Calculated volume per atom and maximum zone-centre phonon frequency without LO shift for crystals of space group P4/mmm

Using the unnamed code and PBEsol, the volume per atom and maximum zone-centre phonon frequency without LO shift were calculated for 7 crystals of space group P4/mmm. The results are tabulated below. Of the quantities listed, the mean atomic mass is the one determined by the formula and not by the calculations.

| crystal | volume per atom (Å³) | max. phonon at Γ, no LO shift (cm⁻¹) | mean atomic mass (u) |
|---|---|---|---|
| Sc3AlN4 | 10.55 | 739 | 27 |
| Sr2NbAlO6 | 11.94 | 757 | 39 |
| TaNbSi4 | 14.44 | 339 | 64 |
| ZrHf2NbN4 | 11.29 | 593 | 75 |
| TaNb2WC4 | 10.78 | 620 | 75 |
| Nb2CoRu | 14.77 | 218 | 86 |
| InAg6Sn | 17.97 | 154 | 110 |

Among the crystals listed, Sr2NbAlO6 has the highest maximum zone-centre phonon frequency without LO shift, at 757 cm⁻¹, while InAg6Sn has the lowest, at 154 cm⁻¹. In general, the maximum zone-centre phonon frequency without LO shift falls as the mean atomic mass rises, though not in every case. A case that does not fit is the comparison of TaNb2WC4 (mean atomic mass 75 u, maximum zone-centre phonon frequency without LO shift 620 cm⁻¹) with TaNbSi4 (mean atomic mass 64 u, maximum zone-centre phonon frequency without LO shift 339 cm⁻¹), where the higher mean atomic mass is accompanied by a higher maximum zone-centre phonon frequency without LO shift.

Not every crystal considered here is necessarily one that can be made, and calculations of this kind do not settle the question. Some exist only on paper.